Calculated values of band gaps for crystals of space group R3c

We calculated the band gaps of 8 crystals of space group R3c with r2SCAN, running GPAW, and the values are set out in the table below. The atomic positions and cells had been relaxed with PBEsol before the present calculations were made. The mean atomic mass was derived from the formula of each crystal rather than from the calculations.

```json
[
  {"crystal": "NaNbO3", "band gap (eV)": 3.128, "mean atomic mass (u)": 32.8},
  {"crystal": "ZnGeO3", "band gap (eV)": 2.223, "mean atomic mass (u)": 37.2},
  {"crystal": "ZnSnO3", "band gap (eV)": 1.897, "mean atomic mass (u)": 46.4},
  {"crystal": "GaInO3", "band gap (eV)": 2.360, "mean atomic mass (u)": 46.5},
  {"crystal": "LiTaS3", "band gap (eV)": 0.846, "mean atomic mass (u)": 56.8},
  {"crystal": "BiFeO3", "band gap (eV)": 0.000, "mean atomic mass (u)": 62.6},
  {"crystal": "Ag3AsS3", "band gap (eV)": 1.091, "mean atomic mass (u)": 70.7},
  {"crystal": "Ag3SbS3", "band gap (eV)": 0.676, "mean atomic mass (u)": 77.4}
]
```

In most cases, a crystal with a higher mean atomic mass than another had a smaller band gap. One exception was GaInO3: its mean atomic mass was higher than that of ZnGeO3 (46.5 u against 37.2 u), yet its band gap, 2.360 eV, was larger than the 2.223 eV of ZnGeO3.